# Crystals of space group I4/mmm, with calculated maximum atomic spin moment and degree of spin polarisation near the Fermi level

Listed below are 11 crystals of space group I4/mmm with their maximum atomic spin moment and degree of spin polarisation near the Fermi level, as calculated with WC in SIESTA. The crystal structures had been relaxed beforehand with PBEsol. The column of mean atomic masses was obtained from the formulas, not from the calculations.

| crystal | mean atomic mass (u) | max. spin moment of an atom (μB) | degree of spin polarisation (%) |
|---|---|---|---|
| FeNi2 | 58 | 2.65 | 57 |
| LaCo2As2 | 81 | 0.79 | 3 |
| Sr2MnS4 | 51 | 2.89 | 39 |
| AlFe7 | 52 | 2.28 | 4 |
| SrCo2P2 | 53 | 0.32 | 29 |
| Al3Fe2 | 39 | 0.20 | 38 |
| Sr2VO4 | 41 | 0.72 | 83 |
| MnGaNi2 | 61 | 3.32 | 8 |
| CoNi3 | 59 | 1.68 | 75 |
| Sr2RuS2O2 | 53 | 1.18 | 34 |
| BaCo2As2 | 81 | 0.33 | 27 |

No crystal in the table exceeded MnGaNi2 in maximum atomic spin moment, which came to 3.32 μB, and none fell below Al3Fe2, at 0.20 μB. In these data, the mean atomic mass did not follow the maximum atomic spin moment in any recognisable way. Taken separately, the 3 crystals that contain nickel averaged 2.55 μB in maximum atomic spin moment, while the others averaged 1.09 μB.